The following table reports calculated values of the defect formation energy, maximum gap near the Fermi level, maximum shift of a host atom and outward shift of the neighbours for 8 nitrogen vacancies in crystals that contain nitrogen, obtained at the PBEsol level in Quantum ESPRESSO 7.5.

```
crystal,crystal structure,defect,defect formation energy (eV),max. gap near the Fermi level (eV),max. shift of a host atom (Å),mean outward shift of neighbours (Å)
Sc3AlN4,Pmmm,"N vacancy (site 3 of 3), +0.75% biaxial strain in the (100) plane, cell of 31 atoms",4.0,0.36,0.07,0.061
Sc3InN4,R-3m,"N vacancy (next to 6 Sc), cell of 31 atoms",3.9,0.30,0.07,0.070
YAl2N3,Cmc2_1,"N vacancy (3-fold site), cell of 35 atoms",4.6,1.57,0.08,0.004
Sc3Al2N5,C2/m,"N vacancy (next to 1 Al and 5 Sc), cell of 29 atoms",3.8,0.29,0.08,0.060
ScInN2,Pmm2,"N vacancy (site 2 of 6), cell of 23 atoms",3.0,0.88,0.13,0.053
Ge2SiN4,I-42d,"N vacancy, cell of 27 atoms",3.4,1.01,0.14,-0.080
YSc2InN4,I-4m2,"N vacancy (next to 1 In, 3 Sc and 2 Y), cell of 31 atoms",3.0,0.30,0.16,0.042
Ge3Sn3N8,Pm,"N vacancy (site 2 of 8), cell of 27 atoms",1.8,0.80,0.35,-0.097
```

Those 3 crystals in the table that contain aluminium show a mean maximum shift of a host atom of 0.08 Å, the rest one of 0.17 Å. In most of these crystals a larger maximum shift of a host atom is matched by a lower defect formation energy, although this holds as a tendency rather than a rule. One departure from the trend concerns the N vacancy in YAl2N3 and the N vacancy in Sc3InN4. Although the maximum shift of a host atom of the N vacancy in YAl2N3 is larger, at 0.08 Å compared with 0.07 Å, its defect formation energy is higher, 4.6 eV against 3.9 eV. All defects considered here are neutral, with energies given for atoms exchanged with the pure elements.